Below are maximum shift of a host atom, defect formation energy, density of states near the Fermi level and outward shift of the neighbours of 17 point defects in crystals that contain thorium. All values were calculated in the unnamed code with PBEsol.

| crystal | crystal structure | defect | max. shift of a host atom (Å) | defect formation energy (eV) | DOS within 0.4 eV of the Fermi level (states/eV per atom) | mean outward shift of neighbours (Å) |
|---|---|---|---|---|---|---|
| ThCu2H2 | P6/mmm | H vacancy, cell of 29 atoms | 0.055 | 0.5 | 0.498 | 0.1 |
| Th2Ga | I4/mcm | Ga vacancy, cell of 23 atoms | 0.088 | 0.9 | 1.089 | 0.0 |
| Th2Ni17 | P6_3/mmc | Ni vacancy (14-fold site), cell of 37 atoms | 0.198 | 1.1 | 1.360 | 0.0 |
| ThAl3 | P6_3/mmc | Th-on-Al antisite, cell of 24 atoms | 0.273 | 1.5 | 0.580 | 0.1 |
| ThAl8Pd4 | I4/mmm | Al vacancy (10-fold site), cell of 25 atoms | 0.151 | 1.7 | 0.368 | -0.1 |
| ThAl2 | P6/mmm | Al vacancy, cell of 35 atoms | 0.161 | 2.0 | 0.481 | -0.2 |
| Th3LaZn2 | Fmm2 | La vacancy, cell of 23 atoms | 0.350 | 2.5 | 1.220 | 0.0 |
| ThCu2 | P6/mmm | Th vacancy, cell of 35 atoms | 0.140 | 3.2 | 0.716 | -0.1 |
| ThRu3B2 | P6/mmm | Th vacancy, cell of 35 atoms | 0.551 | 3.3 | 0.658 | 0.0 |
| ThSi2 | I4_1/amd | Th vacancy, cell of 29 atoms | 0.049 | 4.0 | 0.658 | 0.0 |
| ThSc3As4 | Pm-3m | Th vacancy, cell of 31 atoms | 0.118 | 4.1 | 0.262 | -0.1 |
| ThGaRh | P-62m | Th-on-Rh antisite (next to 6 Ga and 3 Th), cell of 27 atoms | 0.299 | 4.1 | 0.644 | 0.2 |
| ThFe2Si2 | I4/mmm | Si vacancy, cell of 24 atoms | 0.222 | 4.4 | 0.809 | -0.2 |
| ThGaIr | P-62m | Th vacancy, cell of 26 atoms | 0.138 | 4.4 | 0.679 | 0.0 |
| Th2Co17 | R-3m | Th vacancy, cell of 37 atoms | 0.099 | 4.5 | 1.211 | 0.0 |
| ThPt2 | cubic Laves | Th-on-Pt antisite, cell of 24 atoms | 0.161 | 5.7 | 0.840 | 0.0 |
| ThCoSi3 | I4mm | Th-on-Co antisite, cell of 25 atoms | 1.009 | 7.4 | 0.557 | 0.3 |

These entries show no clear dependence of the defect formation energy on the density of states near the Fermi level. The highest density of states near the Fermi level belongs to the Ni vacancy in Th2Ni17, at 1.360 states/eV per atom. The lowest density of states near the Fermi level belongs to the Th vacancy in ThSc3As4, at 0.262 states/eV per atom.